The values of density of states near the Fermi level and mean nearest-neighbour distance in this table are calculated, not measured. They come from PBE+D3(BJ) runs in GPAW for 13 crystals of space group P-6m2. The mean atomic mass is not a calculated result. It follows from the formula.

```
crystal     DOS within 0.2 eV of the Fermi level (states/eV per atom)  mean atomic mass (u)  mean nearest-neighbour distance (Å)
BiSbAs2Cl2                                                        0.5                  91.9                                 2.96
VBiTe4                                                            0.6                 128.4                                 2.92
SbAs2PI2                                                          0.6                  92.7                                 2.91
TiTeSe                                                            0.6                  84.8                                 2.67
TiMoTe2Se2                                                        0.5                  92.8                                 2.64
NaGaSe2                                                           0.5                  62.7                                 2.60
NbInS4                                                            1.0                  56.0                                 2.54
VSbS4                                                             0.5                  50.2                                 2.51
NbAsS4                                                            0.7                  49.3                                 2.49
NbVSe2S2                                                          0.7                  61.0                                 2.48
VInSe2O2                                                          0.4                  59.3                                 2.42
ReMoS4                                                            0.6                  68.4                                 2.40
NbNiS4                                                            0.5                  46.6                                 2.36
```

Sorting by mean nearest-neighbour distance roughly sorts by mean atomic mass in the same direction. The match is not exact. NbInS4 has a larger mean nearest-neighbour distance than ReMoS4, at 2.54 Å against 2.40 Å. Yet its mean atomic mass is lower, at 56.0 u against 68.4 u. VBiTe4 and SbAs2PI2 match closely in mean nearest-neighbour distance (2.92 Å, 2.91 Å). Their mean atomic mass values of 128.4 u and 92.7 u do not. The largest mean nearest-neighbour distance here is 2.96 Å, for BiSbAs2Cl2. The smallest is 2.36 Å, for NbNiS4.